### Results for crystals of space group P4mm that contain antimony: lattice parameter a and elastic constant C33

The lattice parameter a and elastic constant C33 given here for 8 crystals of space group P4mm that contain antimony were obtained by calculation, with PET-OMat-S as the method and UPET 0.3.1 as the code.

| crystal | a (Å) | C33 (GPa) |
|---|---|---|
| Zn2SnSbP | 4.07 | 57.67 |
| Fe2Cu2SbAs | 3.82 | 167.02 |
| Rb2Mg2BiSb | 4.98 | 24.61 |
| LaCeSb2Te2 | 4.40 | 82.82 |
| Cs2Mg2BiSb | 5.03 | 17.86 |
| Na2Al2SiSb | 4.44 | 47.05 |
| K2Mg2BiSb | 4.91 | 30.11 |
| LaSmSb2Te2 | 4.37 | 90.76 |

Of the crystals in the table, Fe2Cu2SbAs has the highest elastic constant C33, at 167.02 GPa, and Cs2Mg2BiSb the lowest elastic constant C33, at 17.86 GPa. In general, a higher elastic constant C33 goes along with a smaller lattice parameter a in these crystals, with some exceptions.

The comparison between LaCeSb2Te2 and Zn2SnSbP departs from this pattern, since LaCeSb2Te2 has the higher elastic constant C33, 82.82 GPa against 57.67 GPa, while its lattice parameter a is larger, 4.40 Å against 4.07 Å. For the 3 entries that contain magnesium, the elastic constant C33 averages 24.19 GPa, compared with 89.06 GPa for all other entries. The elastic constant C33 drops steadily through the series K2Mg2BiSb 30.11 GPa, Rb2Mg2BiSb 24.61 GPa, Cs2Mg2BiSb 17.86 GPa, where one element is replaced by the next one down its group.